Density, volume per atom, lattice parameter b and minimum direct gap for crystals of space group Cm

For 6 crystals of space group Cm, the density, volume per atom, lattice parameter b and minimum direct gap were calculated in SIESTA 5.4.2 with BLYP+D3. The results are tabulated here.

```
crystal    density (g/cm³)  volume per atom (Å³)  b (Å)  minimum direct gap (eV)
ZnCd2Te3             5.516                33.770   4.56                     0.59
Al2GaSb2P            4.029                27.350   4.26                     0.79
AlIn3P4              4.018                25.591   4.15                     0.86
Al2GaAs2P            3.641                23.146   4.03                     1.54
AlIn3N4              5.986                14.823   3.46                     0.35
Al2GaPN2             3.616                13.979   3.40                     0.62
```

Where the minimum direct gap is larger, the density is usually lower. One case against the trend: for AlIn3P4 the minimum direct gap is 0.86 eV and the density is 4.018 g/cm³, for Al2GaPN2 the minimum direct gap is 0.62 eV and the density is 3.616 g/cm³. The larger minimum direct gap here comes with the higher density.